**Calculated density of states near the Fermi level and change in volume per atom of tungsten-doped crystals**

The table lists the density of states near the Fermi level and change in volume per atom of 16 tungsten-doped crystals. The values were calculated with PBEsol in the unnamed code.

```
crystal	crystal structure	defect	DOS within 0.4 eV of the Fermi level (states/eV per atom)	change in volume (%)
CrB	Cmcm	W-doped, cell of 24 atoms	0.673	2.5
AlRu	CsCl type	W-doped, cell of 64 atoms	0.717	0.6
ThReB4	Cmmm	W-doped, cell of 24 atoms	0.317	0.6
TiTaSi4	Amm2	W-doped, cell of 30 atoms	0.424	0.3
Hf2TiVSi4	Pm	W-doped, cell of 32 atoms	0.489	0.2
MoN	WC type	W-doped, cell of 36 atoms	0.543	0.1
TiCo2NiSi5	Imm2	W-doped, cell of 36 atoms	0.348	0.0
TiAl4Mo	C2/m	W-doped, cell of 24 atoms	0.484	0.0
NbB2	P6/mmm	W-doped, cell of 54 atoms	0.347	-0.3
Nb2Cu3O8	P-1	W-doped, cell of 26 atoms	0.279	-0.4
TaCo3	Cu3Au type	W-doped, cell of 32 atoms	1.027	-0.4
Ti3Nb2CN4	Cm	W-doped, cell of 30 atoms	0.398	-0.5
TiTaC2	R-3m	W-doped, cell of 32 atoms	0.299	-0.5
TaNbP2	Cm	W-doped, cell of 36 atoms	0.220	-0.6
Ti7TaC4	R3m	W-doped, cell of 48 atoms	0.587	-0.7
HfZn2	cubic Laves	W-doped, cell of 24 atoms	0.856	-2.1
```

The change in volume per atom of W-doped CrB is 2.5 %. This is the largest value in the table. The change in volume per atom of W-doped HfZn2 is the smallest, at −2.1 %. No clear link between the density of states near the Fermi level and the change in volume per atom appears in these data. The table holds 3 crystals that contain boron. The mean change in volume per atom is 0.9 % for these and −0.3 % for the rest.